The table below gives the band gap, electron affinity and ionisation energy of 9 films with (100) faces, all calculated with PBE+D3 in GPAW 26.7.0. The structures used here were relaxed beforehand with PBEsol.

```
crystal,crystal structure,film,band gap (eV),electron affinity (eV),ionisation energy (eV)
Sn3PbO8(100),Cmmm,6.8 Å,0.99,6.5,7.52
AgIO4(100),I-42m,7.8 Å,0.45,6.0,6.41
Al3Cu2AgO6(100),C2/m,6.5 Å,0.22,5.2,5.41
Si5C(100),I-4m2,"7.1 Å, H-capped",0.19,3.8,4.01
AlGa2P3(100),I-4m2,3.9 Å,2.03,3.7,5.74
Mg3H2Cl4(100),I4/mmm,7.3 Å,4.45,3.1,7.59
Na5Br2Cl3(100),C2/m,9.1 Å,4.40,2.0,6.39
BaSrH2Cl2(100),–,"9 Å, Sr at the surface",3.98,1.6,5.62
BaHCl(100),–,"9 Å, Ba at the surface",3.60,1.3,4.86
```

As a tendency, a larger electron affinity goes with a smaller band gap. Sn3PbO8(100) and Si5C(100) go against this. The electron affinity of Sn3PbO8(100) is larger (6.5 eV against 3.8 eV), but its band gap is larger (0.99 eV against 0.19 eV).

For the 4 crystals that contain chlorine, the band gap averages 4.11 eV. The remaining crystals average 0.78 eV. Mg3H2Cl4(100) has the largest band gap in the table (4.45 eV). The smallest band gap belongs to Si5C(100) (0.19 eV).